## Mean nearest-neighbour distance and density of crystals that contain sodium

The table we put together listed the mean nearest-neighbour distance and density of 7 crystals that contain sodium, all calculated with PET-MAD-S 1.6+D3(BJ) in UPET.

| crystal | mean nearest-neighbour distance (Å) | density (g/cm³) |
|---|---|---|
| NaCl (rock salt) | 2.7756 | 2.3 |
| NaBiS2 (Pmmn) | 2.7749 | 5.3 |
| NaCdF3 (cubic perovskite) | 2.3440 | 3.9 |
| NaTaO3 (P4/mbm) | 2.0759 | 7.1 |
| KNaTe (half-Heusler) | 3.3286 | 2.8 |
| Na4AgBr2F3 (Immm) | 2.4333 | 3.9 |
| NaNbO3 (R3m) | 2.0204 | 4.4 |

When we lined up density against mean nearest-neighbour distance, the crystals with a higher density mostly had a smaller mean nearest-neighbour distance, though not in every case. NaBiS2 and NaCdF3 were among the cases that broke the trend. With 5.3 g/cm³, NaBiS2 had a density that was higher than the 3.9 g/cm³ of NaCdF3, and still its mean nearest-neighbour distance of 2.7749 Å was larger than the 2.3440 Å of NaCdF3. Of all the crystals, KNaTe had the largest mean nearest-neighbour distance, 3.3286 Å, and NaNbO3 had the smallest mean nearest-neighbour distance, 2.0204 Å.